The formation energy, volume per atom and density given here for 8 crystals of three elements are results of MS-PBEl calculations run in VASP 6.6.1. The mean atomic mass column is derived from the formula, not from the calculations.

```
crystal,structure,mean atomic mass (u),formation energy (eV/atom),volume per atom (Å³),density (g/cm³)
TaNbAl6,P4/nmm,54.5,-0.376,15.9,5.701
Zr3SnO8,I-42m,43.4,-2.919,11.6,6.196
Nb2CoSi2,Immm,60.2,-0.660,14.0,7.134
InWO4,Cmmm,60.4,-1.642,12.3,8.132
In7Au4Pd,P-43m,141.5,-0.256,22.7,10.364
Hf3AlN,Cmcm,115.3,-0.932,16.6,11.549
TaW2B6,R-3m,68.2,-0.228,8.9,12.682
Ta6CN2,P-31m,125.1,-0.741,13.4,15.518
```

The highest density in the table belongs to Ta6CN2, at 15.518 g/cm³, and the lowest to TaNbAl6, at 5.701 g/cm³. Most crystals with a higher mean atomic mass also show a higher density. In7Au4Pd has a higher mean atomic mass than TaW2B6, 141.5 u against 68.2 u. Its density is nevertheless lower, 10.364 g/cm³ against 12.682 g/cm³. The mean atomic mass of In7Au4Pd is higher than that of TaW2B6. Even so, In7Au4Pd has the lower density. The reason is the volume per atom, which is 22.7 Å³ for In7Au4Pd and 8.9 Å³ for TaW2B6. This difference in volume outweighs the difference in mass.